Computed volume per atom, shear modulus and maximum zone-centre phonon frequency without LO shift for crystals of space group Pm

You'll find 9 crystals of space group Pm listed below together with their volume per atom, shear modulus and maximum zone-centre phonon frequency without LO shift, each calculated with PET-OMat-S+D3(BJ) using UPET.

```
crystal        volume per atom (Å³)  shear modulus (GPa)  max. phonon at Γ, no LO shift (cm⁻¹)
GeSnSe2S2                    22.615                18.01                                   325
Sb4Te3Se3                    29.273                11.16                                   204
BiSb3Te3Se3                  29.505                19.54                                   179
Mg3Cd3Te4S2                  30.130                12.84                                   360
InSb3Te4Se2                  29.167                17.89                                   174
MnCdCu4Si2Se8                21.599                23.38                                   413
TaNbAs2O10                   11.691                69.71                                   860
Sb4Te5S                      30.525                18.16                                   218
Hf5GeN8                      15.181                45.88                                   873
```

Of all the crystals here, Sb4Te5S has the largest volume per atom (30.525 Å³) and TaNbAs2O10 the smallest (11.691 Å³). The table suggests that the volume per atom tends to be smaller in crystals whose shear modulus is higher, at least as a rule. Take Sb4Te5S and Sb4Te3Se3, which do not fit: the shear modulus of Sb4Te5S is higher (18.16 GPa, against 11.16 GPa for Sb4Te3Se3), whilst its volume per atom is larger (30.525 Å³, against 29.273 Å³). The 5 crystals that contain tellurium have a mean volume per atom of 29.720 Å³, compared with 17.771 Å³ for the rest.